Using ABINIT with PBEsol, we computed the mean nearest-neighbour distance and density for a set of 10 crystals of space group I4/mmm, listed in the table that follows. The mean atomic mass in the table is not a calculated result but follows directly from each formula.

| crystal | mean atomic mass (u) | mean nearest-neighbour distance (Å) | density (g/cm³) |
|---|---|---|---|
| Ba2PbO4 | 77.98 | 2.2680 | 7.35 |
| Ba2SnO4 | 65.34 | 2.2277 | 6.64 |
| InO | 65.41 | 2.1920 | 6.00 |
| Sr2MoO4 | 47.88 | 2.1152 | 5.78 |
| Mg3ZnO4 | 25.29 | 2.1018 | 4.45 |
| TiH2 | 16.63 | 1.8953 | 3.97 |
| K2PdBr4 | 72.03 | 2.7629 | 3.91 |
| Ca2ZnN2 | 34.71 | 2.0394 | 3.69 |
| K2PdF4 | 37.23 | 2.2266 | 3.66 |
| Rb2K2Br2O | 60.71 | 2.8629 | 3.11 |

There is a general tendency for a higher mean atomic mass to come with a larger mean nearest-neighbour distance, with some exceptions. An exception to this trend shows up with Rb2K2Br2O and Ba2PbO4. Although Rb2K2Br2O has the larger mean nearest-neighbour distance of the two (2.8629 Å against 2.2680 Å), its mean atomic mass is lower, at 60.71 u against 77.98 u.

The mean nearest-neighbour distance hardly separates Ba2SnO4 from K2PdF4 (2.2277 Å against 2.2266 Å), while the mean atomic mass does, at 65.34 u and 37.23 u. Among these crystals, Rb2K2Br2O has the largest mean nearest-neighbour distance, at 2.8629 Å, while TiH2 has the smallest mean nearest-neighbour distance, at 1.8953 Å.